In this example we computed the maximum gap near the Fermi level and maximum atomic spin moment of 7 point defects in crystals that contain barium. Every calculation used PBEsol and was run in CP2K. The structures used here came from an earlier relaxation with PBE.

```
crystal     crystal structure                                                                            defect  max. gap near the Fermi level (eV)  max. spin moment of an atom (μB)
BaSn2PbF8                   –                                  F vacancy (site 3 of 4), sheet, cell of 23 atoms                               2.479                              0.39
BaTiO3                    R3m                                                      Ba vacancy, cell of 34 atoms                               2.478                              0.15
BaS                 rock salt                                                                           12.5% N                               1.222                              0.97
Ba2ZrTiO6               Fm-3m                                                                           16.7% N                               1.079                              0.86
BaZrO3       cubic perovskite                                                                            25% Fe                               0.912                              3.48
Ba2ZnHgO4              P4/mmm  O vacancy (6-fold site), +2% biaxial strain in the (001) plane, cell of 31 atoms                               0.547                              0.00
BaLi4Se2I2             P4/mmm                                                        Bi-doped, cell of 36 atoms                               0.342                              0.82
```

The largest maximum gap near the Fermi level in the table belonged to the F vacancy in BaSn2PbF8, with 2.479 eV, and the smallest to Bi-doped BaLi4Se2I2, with 0.342 eV. In this set of crystals, the maximum atomic spin moment told us little about the maximum gap near the Fermi level. We saw no clear pattern between them.